Table of effective hole mass, band gap and lattice parameter a for crystals of space group I-4

The data set covers 12 crystals of space group I-4. For each of them the table gives the effective hole mass, band gap and lattice parameter a, calculated with SCAN in VASP.

```
crystal      hole mass (mₑ)  band gap (eV)   a (Å)
Sc2AlGaN4              2.59          3.155  4.6965
Sc2CdS4                2.46          2.689  5.6781
ZrHfTiGeO8             2.11          3.587  4.9059
YScGa2N4               1.93          2.871  4.8662
YGa2InN4               1.31          1.637  4.8854
Y2AlGaN4               1.22          3.101  5.4067
Ga2CdS4                0.53          2.685  5.5842
AlGaIn2N4              0.41          1.327  4.7304
NaGa2AgTe4             0.26          0.956  6.5998
GaInHgTe4              0.17          0.669  6.0989
AlGaCuAgTe4            0.14          0.302  6.0763
MgCdGe2As4             0.12          0.580  5.9525
```

The lattice parameter a ranges from 4.6965 Å for Sc2AlGaN4 up to 6.5998 Å for NaGa2AgTe4. As a rule, the lattice parameter a is smaller where the effective hole mass is larger, though not in every case. Compare Sc2CdS4 with AlGaIn2N4. With 2.46 mₑ against 0.41 mₑ, Sc2CdS4 has a larger effective hole mass, yet its lattice parameter a of 5.6781 Å is larger than the 4.7304 Å of AlGaIn2N4. The 3 crystals that contain tellurium have a mean lattice parameter a of 6.2583 Å, the others one of 5.1895 Å. Calculations of this kind do not show whether all of these crystals can be made, and some of them exist only on paper.